### Lattice parameter b, density and lattice parameter c for a set of crystals of space group Fmm2 that contain arsenic

This entry collects 11 crystals of space group Fmm2 that contain arsenic. For each one, the lattice parameter b, density and lattice parameter c were calculated with SevenNet-l3i5, and the runs were done in SevenNet.

| crystal | b (Å) | density (g/cm³) | c (Å) |
|---|---|---|---|
| Ni8BiSbAs6 | 10.1969 | 8.3 | 13.154 |
| Li2Ag2Sn2Sb3As | 9.3307 | 5.5 | 12.602 |
| Li2In2Sn2Sb3As | 11.1379 | 5.0 | 12.485 |
| Li2Hg2Sn2Sb3As | 10.5885 | 6.2 | 12.148 |
| AlIn3As2P2 | 8.4204 | 4.6 | 11.937 |
| Al2In2As3P | 8.3402 | 4.4 | 11.821 |
| Al2In2AsP3 | 8.1739 | 3.9 | 11.654 |
| Li2Au2Sn2Sb3As | 9.8288 | 6.7 | 11.585 |
| Al3InAs2P2 | 8.1086 | 3.6 | 11.459 |
| Al2Ga2As3P | 8.0309 | 4.1 | 11.325 |
| Al2Ga2AsP3 | 7.8653 | 3.5 | 11.085 |

The highest density in the table belongs to Ni8BiSbAs6, at 8.3 g/cm³. At the other end, Al2Ga2AsP3 has the lowest density, at 3.5 g/cm³. Crystals with a larger lattice parameter b tend to have a higher density as well, though the trend has exceptions. There are exceptions, Li2In2Sn2Sb3As among them. Its lattice parameter b (11.1379 Å) is larger than that of Li2Au2Sn2Sb3As (9.8288 Å), while its density (5.0 g/cm³) is lower than that of Li2Au2Sn2Sb3As (6.7 g/cm³).